Crystals that contain cadmium: density and volume per atom

Calculations with PBEsol in VASP give the density and volume per atom for the 11 crystals that contain cadmium in the table below. We include the mean atomic mass for reference. It comes from the chemical formula, not from the calculations.

| crystal | structure | mean atomic mass (u) | density (g/cm³) | volume per atom (Å³) |
|---|---|---|---|---|
| CdSnPbTe2Se | Cm | 128.75 | 7.369 | 29.0 |
| Cd2PbTe2Se | Cm | 127.70 | 6.611 | 32.1 |
| Cd2CuAg3Ge2Te8 | C2 | 111.13 | 6.069 | 30.4 |
| Cd3Ge | Fm-3m | 102.47 | 8.104 | 21.0 |
| Mn2AlInCd2Cu2 | P4mm | 75.45 | 8.215 | 15.3 |
| CdCu2SnS4 | I-4 | 60.81 | 4.866 | 20.8 |
| MgCd4O5 | Cm | 55.39 | 6.013 | 15.3 |
| CdNiO2 | P3m1 | 50.78 | 6.316 | 13.3 |
| MgCdS2 | Cm | 50.21 | 3.532 | 23.6 |
| GaCdCuO3 | P3m1 | 48.95 | 7.365 | 11.0 |
| ZnCdWMoO8 | P2 | 48.80 | 6.922 | 11.7 |

The volume per atom ranges from 11.0 Å³ for GaCdCuO3 up to 32.1 Å³ for Cd2PbTe2Se. There is a tendency for the volume per atom and the mean atomic mass to rise together: crystals with a larger volume per atom usually have a higher mean atomic mass. One exception: MgCdS2 has a larger volume per atom than Mn2AlInCd2Cu2 (23.6 Å³ against 15.3 Å³), while its mean atomic mass is lower (50.21 u against 75.45 u). Cd3Ge and CdCu2SnS4 have nearly the same volume per atom, 21.0 Å³ and 20.8 Å³, but clearly different mean atomic masses: 102.47 u and 60.81 u. The 3 crystals that contain tellurium have a mean volume per atom of 30.5 Å³, the others one of 16.5 Å³.